# Crystals of space group P4/nmm that contain antimony: density of states near the Fermi level, formation energy, lattice parameter a and density

We calculate the density of states near the Fermi level, formation energy, lattice parameter a and density of 6 crystals of space group P4/nmm that contain antimony with PBE in Quantum ESPRESSO, and the following table reports the results.

```
crystal   DOS within 0.2 eV of the Fermi level (states/eV per atom)  formation energy (eV/atom)  a (Å)  density (g/cm³)
Cu2Sb                                                           0.3                        0.03  4.033              8.3
Pt2Sb                                                           0.5                       −0.17  3.996             15.2
LaPd2Sb2                                                        0.4                       −0.86  4.697              8.5
CrSbPO                                                          0.5                       −0.44  3.928              5.6
YPd2Sb2                                                         0.5                       −0.70  4.452              8.0
SrPd2Sb2                                                        0.5                       −0.76  4.717              7.5
```

The lattice parameter a and the formation energy largely run against each other: where the lattice parameter a is larger, the formation energy is usually lower. One exception concerns Cu2Sb and CrSbPO: Cu2Sb has the larger lattice parameter a, 4.033 Å compared with 3.928 Å, but its formation energy, 0.03 eV/atom, is higher than the −0.44 eV/atom of CrSbPO. The mean lattice parameter a is 4.622 Å among the 3 crystals that contain palladium and 3.986 Å among the others.